**Calculated band gap, formation energy, density and lattice parameter a of crystals of space group I-4 that contain selenium**

This table collects calculated band gap, formation energy, density and lattice parameter a for 11 crystals of space group I-4 that contain selenium. All values come from PBEsol calculations carried out in GPAW.

```
crystal	band gap (eV)	formation energy (eV/atom)	density (g/cm³)	a (Å)
Cu2GePbSe4	0.0	-0.1805	6.05	5.782
Cu2ZnSnSe4	0.0	-0.3690	5.73	5.666
CuAgHgSiSe4	0.0	-0.2581	6.29	5.828
ZnCu2GeSe4	0.0	-0.3445	5.61	5.572
CdHgSnSe4	0.4	-0.3666	6.41	5.803
NaGa2AgSe4	0.9	-0.6013	4.76	6.198
ZnGaInSe4	1.1	-0.5925	5.40	5.538
CaIn2Se4	1.5	-0.8671	4.99	6.807
NaAl2AgSe4	1.6	-0.7678	4.13	6.183
CaGa2Se4	2.1	-0.9447	4.60	6.604
CaAl2Se4	2.9	-1.1377	3.85	6.588
```

Crystals with a larger band gap tend to have a lower formation energy, although the relation is not strict. One exception is CdHgSnSe4: its band gap of 0.4 eV is larger than the 0.0 eV of Cu2ZnSnSe4, but its formation energy, −0.3666 eV/atom, is higher than that of Cu2ZnSnSe4, −0.3690 eV/atom. Descending a group in one element gives the series CaAl2Se4 2.9 eV, CaGa2Se4 2.1 eV, CaIn2Se4 1.5 eV, and the band gap falls at every step.